**Minimum direct gaps for a set of crystals that contain magnesium**

This table gives calculated values of the minimum direct gaps for 7 crystals that contain magnesium. The calculations used PBEsol as implemented in Elk. Before these calculations, the structures were relaxed with a different method, r2SCAN. The mean atomic mass requires no calculation beyond the formula, so it is not a computed result.

```
crystal,structure,minimum direct gap (eV),mean atomic mass (u)
Mg3ZnTe4,Cmmm,0.45,81
MgTiO3,P4mm,3.19,24
MgS,P6_3mc,3.30,28
MgTe,zinc blende,2.30,76
MgTe,P4_2/mnm,2.29,76
MgTe,NiAs type,1.84,76
NaMgAs,P4/nmm,0.99,41
```

On the whole, the crystals whose minimum direct gap is larger are those whose mean atomic mass is lower. The trend does not hold everywhere. Compared with NaMgAs, MgTe (zinc blende) has a larger minimum direct gap (2.30 eV against 0.99 eV), but its mean atomic mass is higher (76 u against 41 u). The largest minimum direct gap in the table belongs to MgS (3.30 eV), the smallest to Mg3ZnTe4 (0.45 eV).